Table of minimum direct gap, ionisation energy, surface energy and mean nearest-neighbour distance for films with (10-10) faces

The table lists 16 films with (10-10) faces together with their minimum direct gap, ionisation energy, surface energy and mean nearest-neighbour distance, as calculated with PBE in VASP.

| crystal | crystal structure | film | minimum direct gap (eV) | ionisation energy (eV) | surface energy (J/m²) | mean nearest-neighbour distance (Å) |
|---|---|---|---|---|---|---|
| Si5SnC6(10-10) | P31m | 14.3 Å | 2.10 | 5.86 | 2.4 | 1.879 |
| ScAl2Ga3N6(10-10) | P31m | 14.6 Å | 2.21 | 5.91 | 1.9 | 1.909 |
| GaN(10-10) | wurtzite | 11.2 Å | 1.49 | 5.66 | 1.6 | 1.911 |
| ZnO(10-10) | wurtzite | 14.2 Å | 0.83 | 5.81 | 0.9 | 1.958 |
| AlIn5N6(10-10) | P31m | 10.5 Å | 0.56 | 5.31 | 1.3 | 2.041 |
| ZnS(10-10) | P6_3mc | 7.8 Å | 0.95 | 5.11 | 0.7 | 2.238 |
| MgS(10-10) | P6_3mc | 10.5 Å | 0.34 | 4.30 | 0.9 | 2.378 |
| CdS(10-10) | wurtzite | 14.5 Å | 1.37 | 5.95 | 0.3 | 2.523 |
| MgCdSe2(10-10) | P6_3mc | 7.5 Å | 1.42 | 5.80 | 0.4 | 2.543 |
| InP(10-10) | wurtzite | 14.6 Å | 0.85 | 5.15 | 0.5 | 2.547 |
| LiZnSb(10-10) | P6_3mc | 7.7 Å | 0.54 | 4.03 | 0.7 | 2.609 |
| CdSe(10-10) | wurtzite | 11.4 Å | 1.14 | 5.71 | 0.2 | 2.632 |
| AlSb(10-10) | wurtzite | 7.6 Å | 1.16 | 4.91 | 0.5 | 2.654 |
| Pb4SeS3(10-10) | R-3m | 3.7 Å | 1.00 | 4.57 | 0.4 | 2.685 |
| MgTe(10-10) | wurtzite | 16.0 Å | 2.38 | 5.81 | 0.3 | 2.775 |
| InSb(10-10) | wurtzite | 12.2 Å | 0.48 | 4.54 | 0.3 | 2.844 |

Of the crystals in the table, MgTe(10-10) has the largest minimum direct gap, at 2.38 eV, and MgS(10-10) the smallest, at 0.34 eV. As a rough rule here, the larger the minimum direct gap, the higher the ionisation energy. Compare AlSb(10-10) with ZnO(10-10). The minimum direct gap is larger for AlSb(10-10) (1.16 eV against 0.83 eV), but the ionisation energy of AlSb(10-10) is lower (4.91 eV against 5.81 eV). Splitting the table, we find a mean minimum direct gap of 0.63 eV for the 3 crystals that contain indium and 1.30 eV for the others.